Calculated change in volume per atom, distance to the site's neighbours and substitution energy of point defects in crystals that contain nickel

This section reports the change in volume per atom, distance to the site's neighbours and substitution energy of 17 point defects in crystals that contain nickel. The values were computed at the MACE-MPA-0 level using MACE.

| crystal | crystal structure | defect | change in volume (%) | mean distance to neighbours (Å) | substitution energy (eV) |
|---|---|---|---|---|---|
| Fe2CoNiB4 | Pm | Mn-doped, cell of 32 atoms | 0.0 | 2.131 | −0.2 |
| Co2NiIrSi4 | Pm | Fe-doped, cell of 32 atoms | −0.1 | 2.308 | 0.2 |
| In2Ni3Se2 | R-3m | Te-doped, cell of 28 atoms | 1.7 | 2.459 | 0.7 |
| CoNi3Si4 | Pm | Ge-doped, cell of 32 atoms | 0.9 | 2.464 | 0.5 |
| NbNiSi | half-Heusler | Fe-doped, cell of 24 atoms | −0.5 | 2.487 | 1.0 |
| Co3NiSi8 | Pmmm | Pt-doped, cell of 24 atoms | 2.8 | 2.488 | 0.4 |
| Fe3Co2Ni | P4/mmm | Cu-doped, cell of 24 atoms | 0.5 | 2.511 | 0.5 |
| Ni3PdSi4 | Pm | Fe-doped, cell of 32 atoms | −0.1 | 2.515 | 0.3 |
| TiNiSi | Pnma | Al-doped, cell of 24 atoms | 0.9 | 2.545 | 1.4 |
| CoNi3Si8 | Pm-3m | Ag-doped, cell of 24 atoms | 4.2 | 2.547 | 3.5 |
| InNi3 | Cu3Au type | Mn-doped, cell of 32 atoms | −1.6 | 2.560 | −0.2 |
| NbNi3 | Pmmn | Fe-doped, cell of 32 atoms | −1.2 | 2.561 | 1.3 |
| NiPtSi2 | Pmc2_1 | Cu-doped, cell of 32 atoms | 0.6 | 2.565 | 1.3 |
| FeNi3 | Cu3Au type | Zr-doped, cell of 32 atoms | 2.7 | 2.612 | −0.5 |
| Al3NiCu | P3m1 | Pd-doped, cell of 45 atoms | 1.0 | 2.628 | −0.2 |
| Ni2PtIrSi4 | Pm | Al-doped, cell of 32 atoms | 1.4 | 2.668 | 1.1 |
| Al3NiCuPt | R3m | Ge-doped, cell of 24 atoms | 1.1 | 2.786 | −0.8 |

The substitution energy does not follow the distance to the site's neighbours in any evident way. Only neutral defects are considered. The energies assume that atoms are exchanged with the pure elements.